The table lists 8 point defects in crystals that contain carbon. For each, it gives the distance to the site's neighbours and change in volume per atom. The values were calculated with rev-vdW-DF2 in Quantum ESPRESSO.

| crystal | crystal structure | defect | mean distance to neighbours (Å) | change in volume (%) |
|---|---|---|---|---|
| Tl2HgC2 | P-3m1 | 25% Au | 2.1975 | -0.78 |
| B2TeC | R3m | 14.3% As | 2.0339 | -1.50 |
| Si3Ge5Sn3C | P3m1 | 6.67% Al | 2.5038 | 0.43 |
| MoSi2C3 | P3m1 | 25% In | 2.1765 | 7.92 |
| C | R-3m | 2% B | 1.4912 | 1.06 |
| GeSiC2 | Amm2 | Bi-doped, cell of 32 atoms | 2.0600 | -0.92 |
| SiC | P-6m2 | In-doped, cell of 36 atoms | 2.0854 | 2.47 |
| Nb2CS2 | R-3m | P-doped, cell of 35 atoms | 2.5442 | -0.47 |

The distance to the site's neighbours was largest for P-doped Nb2CS2 (2.5442 Å) and smallest for C with 2% B (1.4912 Å). No clear pattern connected distance to the site's neighbours with change in volume per atom among these crystals. Compare Tl2HgC2 with 25% Au with MoSi2C3 with 25% In. Their distance to the site's neighbours values were close, 2.1975 Å and 2.1765 Å. Their change in volume per atom values, -0.78 % and 7.92 %, were clearly apart.